Data on effective hole mass and elastic constant C33 for crystals of space group R3m

For each of 8 crystals of space group R3m, the table gives effective hole mass and elastic constant C33. The values come from calculations with r2SCAN, carried out in the unnamed code.

```
crystal    hole mass (mₑ)  C33 (GPa)
ZnSiN2               0.68      381.5
Be3CdSeS3            0.51      192.9
ZnSe                 0.34      124.7
ZnAlPSe              0.33      151.6
ZnTe                 0.28       99.3
GaBP2                0.26      290.9
Zn2TeSe              0.24      106.5
MnInAsSe             0.13       87.5
```

The table shows a tendency for the effective hole mass to be larger in crystals whose elastic constant C33 is higher. Against the trend, GaBP2, although its elastic constant C33 (290.9 GPa) is higher than that of ZnSe (124.7 GPa), has an effective hole mass of 0.26 mₑ, which is smaller than the 0.34 mₑ of ZnSe. Of all entries, ZnSiN2 has the highest elastic constant C33, 381.5 GPa, and MnInAsSe the lowest elastic constant C33, 87.5 GPa.